# Calculated minimum direct gap, mean nearest-neighbour distance, density and formation energy of crystals of four elements

All of the numbers in the following table come from calculations with LDA, run in CP2K 2026.2. They give the minimum direct gap, mean nearest-neighbour distance, density and formation energy of 12 crystals of four elements.

```
crystal       structure  minimum direct gap (eV)  mean nearest-neighbour distance (Å)  density (g/cm³)  formation energy (eV/atom)
Bi3SbTe3Se3          Pm                      0.2                               2.9043            7.663                       -0.22
SbAsTe2S            R3m                      0.4                               2.8154            6.088                       -0.15
AlGa5Sb5As         Pmm2                      0.2                               2.5842            5.454                       -0.18
Zn5HgTe4Se2        P3m1                      0.3                               2.5330            6.240                       -0.42
Al4TeSe2S           R3m                      1.3                               2.4548            3.597                       -0.66
GaAgSeS      I2_12_12_1                      0.5                               2.3625            5.444                       -0.51
Al2Ga3AsP4          R3m                      1.4                               2.3517            3.777                       -0.48
In2BrClO2          Pmm2                      2.1                               2.2822            5.300                       -1.59
ScGaInN3             Cm                      1.5                               2.0146            5.620                       -0.96
Sc3Ti2N3O4        I-4m2                      0.3                               1.9543            4.296                       -2.58
YInCu2O4           C2/m                      1.2                               1.9035            5.804                       -1.92
MgAg2C2O6           R-3                      1.5                               1.5452            5.131                       -1.47
```

If we sort the table by formation energy, SbAsTe2S comes out on top with -0.15 eV/atom, and Sc3Ti2N3O4 sits at the bottom with -2.58 eV/atom. There is a clear trend between the mean nearest-neighbour distance and the formation energy. On the whole, the crystals with a larger mean nearest-neighbour distance also show a higher formation energy. We should not expect the rule to hold for every pair. For Al4TeSe2S and Al2Ga3AsP4, the mean nearest-neighbour distance values are 2.4548 Å and 2.3517 Å, so Al4TeSe2S has the larger one, but the formation energy values are -0.66 eV/atom and -0.48 eV/atom, and the formation energy of Al4TeSe2S is lower. Another case worth looking at is Sc3Ti2N3O4, whose mean nearest-neighbour distance of 1.9543 Å is larger than the 1.5452 Å of MgAg2C2O6, while its formation energy of -2.58 eV/atom is nevertheless lower than the -1.47 eV/atom we find for MgAg2C2O6.